## Maximum atomic spin moment and defect formation energy of point defects in crystals that contain phosphorus

For each of 7 point defects in crystals that contain phosphorus, the maximum atomic spin moment and defect formation energy were calculated with r2SCAN, using VASP, and are entered in the table.

```
crystal    crystal structure                                            defect  max. spin moment of an atom (μB)  defect formation energy (eV)
LiNiP2O7                  C2                Li-on-P antisite, cell of 33 atoms                               1.0                          8.39
BPO4                     I-4                  P interstitial, cell of 31 atoms                               0.4                          5.41
HgP4                  P2_1/c                P-on-Hg antisite, cell of 40 atoms                               0.2                          1.83
Al4AsP3                   Pm  Al-on-P antisite (site 1 of 3), cell of 32 atoms                               0.2                          4.67
Al4GaAsP4                 Cm  Al-on-P antisite (site 2 of 4), cell of 30 atoms                               0.2                          4.79
NaCdP                 P6_3mc                  P interstitial, cell of 25 atoms                               0.2                          1.11
In2AsP                 P-4m2                      As vacancy, cell of 31 atoms                               0.1                          2.88
```

Range of defect formation energy: from 1.11 eV for the P interstitial in NaCdP up to 8.39 eV for the Li-on-P antisite in LiNiP2O7. There is a general tendency here for a higher defect formation energy to go with a larger maximum atomic spin moment. The As vacancy in In2AsP goes against this: its defect formation energy is higher than that of the P interstitial in NaCdP (2.88 eV against 1.11 eV), yet its maximum atomic spin moment of 0.1 μB is smaller than the 0.2 μB of the P interstitial in NaCdP. Note on defects: neutral, and energies for atoms swapped with the pure elements.